## Volume per atom and density of crystals that contain beryllium

This table covers 12 crystals that contain beryllium. It gives their volume per atom and density, calculated with PBE. The program was the unnamed code. The mean atomic mass is taken directly from the formula.

| crystal | structure | volume per atom (Å³) | mean atomic mass (u) | density (g/cm³) |
|---|---|---|---|---|
| BeCd2S3 | P6mm | 28.68 | 55.00 | 3.2 |
| CsBe3Ag | P4/mmm | 27.35 | 53.56 | 3.3 |
| YBe | P4/mmm | 20.04 | 48.96 | 4.1 |
| BeH | Pnma | 6.52 | 5.01 | 1.3 |
| LiBe4 | P4/mmm | 14.86 | 8.60 | 1.0 |
| BeCoF4 | P4/mmm | 9.34 | 23.99 | 4.3 |
| BeGa3 | Cu3Au type | 15.78 | 54.55 | 5.7 |
| Be4PtGe3 | P-43m | 15.55 | 56.13 | 6.0 |
| Be2CdS3 | P-6m2 | 18.69 | 37.77 | 3.4 |
| Be2Se | Pnma | 14.24 | 32.33 | 3.8 |
| BeWN4 | I4_1/a | 8.71 | 41.48 | 7.9 |
| BeS3 | Pm-3n | 14.72 | 26.30 | 3.0 |

- BeCd2S3 has the largest volume per atom in the table, 28.68 Å³. BeH has the smallest volume per atom, 6.52 Å³.
- The mean atomic mass and the volume per atom tend to rise together. A higher mean atomic mass usually comes with a larger volume per atom.
- Not every pair fits. For BeWN4 the mean atomic mass is 41.48 u and the volume per atom is 8.71 Å³. For LiBe4 they are 8.60 u and 14.86 Å³. The volume per atom of BeWN4 is smaller, although its mean atomic mass is higher.
- For the 3 crystals that contain sulfur, the volume per atom averages 20.70 Å³. The remaining crystals average 14.71 Å³.
- Compare CsBe3Ag and BeGa3. Mean atomic mass: 53.56 u and 54.55 u. Volume per atom: 27.35 Å³ and 15.78 Å³. Similar mean atomic mass, different volume per atom.